For 12 crystals that contain oxygen, the band gaps were calculated with HSE06 in the unnamed plane-wave code, and the results are collected below. All structures had been relaxed with PBE before the properties were calculated with a different method. The mean atomic mass in the table is not a result of the calculations but follows directly from the formula.

| crystal | structure | mean atomic mass (u) | band gap (eV) |
|---|---|---|---|
| Mg2ZnCdO4 | Amm2 | 36 | 3.0 |
| SnPbO3 | cubic perovskite | 75 | 2.7 |
| InCuO2 | P3m1 | 53 | 0.0 |
| NaLiNb2O6 | R3 | 31 | 5.5 |
| ZnCuO2 | P-4m2 | 40 | 0.0 |
| SiSn3O8 | Pmmm | 43 | 2.6 |
| LiAgO | I4/mmm | 44 | 2.3 |
| GdV2BiO8 | I-4m2 | 50 | 4.1 |
| RbTaO3 | Amm2 | 63 | 3.8 |
| ScInSi2O7 | C2 | 30 | 5.2 |
| NbAlPb2O6 | Amm2 | 63 | 3.2 |
| SrCaSn2O6 | P4/mmm | 46 | 2.9 |

Sorting the crystals by mean atomic mass leaves their band gap without any recognisable pattern.